### Crystals that contain magnesium: minimum optical phonon frequency, formation energy and Young's modulus

The table that follows gathers 8 crystals that contain magnesium together with their minimum optical phonon frequency, formation energy and Young's modulus. The values are not measured but calculated, with MACE-MPA-0 as implemented in MACE 0.3.16.

| crystal | min. optical phonon at Γ (cm⁻¹) | formation energy (eV/atom) | Young's modulus (GPa) |
|---|---|---|---|
| MgZnPt6O8 (Pm-3) | 40 | -0.7642 | 119.30 |
| Ca2Mg4Bi3As (Cm) | 41 | -0.6185 | 55.24 |
| RbLaMg4As4 (P2/m) | 60 | -0.8028 | 72.76 |
| KMgHBr2 (Pmmm) | 67 | -1.2644 | 43.42 |
| Mg2ZrO4 (Imma) | 73 | -3.0664 | 177.77 |
| MgSc2Al2CdO8 (Pm) | 81 | -2.9825 | 146.78 |
| MgZn4O5 (Cm) | 102 | -1.8066 | 115.80 |
| MgZrN2 (P3m1) | 122 | -1.3053 | 171.65 |

There is a tendency, though not a strict one, for the minimum optical phonon frequency to decrease as the formation energy increases. A counterexample: MgZrN2 (formation energy -1.3053 eV/atom, minimum optical phonon frequency 122 cm⁻¹) and Mg2ZrO4 (formation energy -3.0664 eV/atom, minimum optical phonon frequency 73 cm⁻¹). The formation energy of MgZrN2 is higher, yet its minimum optical phonon frequency is higher.

The formation energy ranges from -3.0664 eV/atom for Mg2ZrO4 to -0.6185 eV/atom for Ca2Mg4Bi3As. I have separated the 4 crystals that contain oxygen from the rest. Their mean formation energy is -2.1549 eV/atom, against -0.9977 eV/atom for the others.